# Computed maximum shift of a host atom and density of states near the Fermi level for point defects in crystals that contain vanadium

The table that follows reports the maximum shift of a host atom and density of states near the Fermi level of 8 point defects in crystals that contain vanadium, each calculated with PBEsol in GPAW 26.7.0.

| crystal | crystal structure | defect | max. shift of a host atom (Å) | DOS within 0.4 eV of the Fermi level (states/eV per atom) |
|---|---|---|---|---|
| NbVGa6 | C2/m | Ga vacancy (next to 8 Ga, 3 Nb and 1 V), cell of 23 atoms | 0.2 | 0.398 |
| VS2 | – | S-on-V antisite, sheet, cell of 36 atoms | 0.2 | 0.524 |
| TaVC | P3m1 | V-on-Ta antisite, cell of 27 atoms | 0.0 | 0.539 |
| ZrVAl6 | P4/mmm | Zr vacancy, cell of 31 atoms | 0.1 | 0.564 |
| VGe3 | Pm-3n | Ge vacancy, cell of 31 atoms | 0.3 | 0.677 |
| VAl | WC type | Al-on-V antisite, cell of 36 atoms | 0.1 | 0.800 |
| V | bcc | V vacancy, cell of 31 atoms | 0.2 | 1.488 |
| ZrV2 | cubic Laves | V vacancy, cell of 23 atoms | 0.2 | 1.585 |

Across these crystals, knowing the maximum shift of a host atom says little about the density of states near the Fermi level.